Change in volume per atom and distance to the site's neighbours for point defects in crystals that contain arsenic

Below are the change in volume per atom and distance to the site's neighbours of 13 point defects in crystals that contain arsenic. These were computed, not measured. We used LDA as run in GPAW 26.7.0.

| crystal | crystal structure | defect | change in volume (%) | mean distance to neighbours (Å) |
|---|---|---|---|---|
| BAs | P6_3/mmc | C-doped, cell of 48 atoms | -0.3 | 1.5452 |
| Cd2AsBr | R3m | Cu-doped, cell of 28 atoms | -2.6 | 2.2691 |
| InAs | zinc blende | 12.5% Re | -2.3 | 2.3601 |
| GaAlAs2 | Cm | 25% Si | -0.4 | 2.4049 |
| Al3As2P | Imm2 | Ge-doped, cell of 30 atoms | 1.1 | 2.4301 |
| Al5AsP4 | R3m | Se-doped, cell of 40 atoms | -0.3 | 2.4974 |
| GaInSbAs | P3m1 | Ge-doped, cell of 36 atoms | -0.4 | 2.5211 |
| Ga3In3As5P | Pmm2 | 10% S | 0.4 | 2.5339 |
| ScAl2InAs4 | P3m1 | 25% Hg | 2.0 | 2.5903 |
| In2SbAs | P-4m2 | 25% Sn | 2.4 | 2.6572 |
| Al3Ga4As7 | Cm | Te-doped, cell of 28 atoms | 2.4 | 2.6791 |
| In2AsP | P3m1 | Se-doped, cell of 36 atoms | 1.0 | 2.6923 |
| GaAs | Pa-3 | 12.5% Te | 4.3 | 2.7006 |

The largest distance to the site's neighbours belonged to GaAs with 12.5% Te. It came to 2.7006 Å. The smallest belonged to C-doped BAs, at 1.5452 Å. A larger distance to the site's neighbours generally went with a larger change in volume per atom. This was a tendency, not a strict rule. An exception appeared with InAs with 12.5% Re. Its distance to the site's neighbours of 2.3601 Å exceeded the 1.5452 Å of C-doped BAs. Its change in volume per atom of -2.3 % was nonetheless smaller than that of C-doped BAs, which was -0.3 %. The distance to the site's neighbours was almost equal for Se-doped In2AsP (2.6923 Å) and GaAs with 12.5% Te (2.7006 Å). The change in volume per atom was not: 1.0 % and 4.3 %.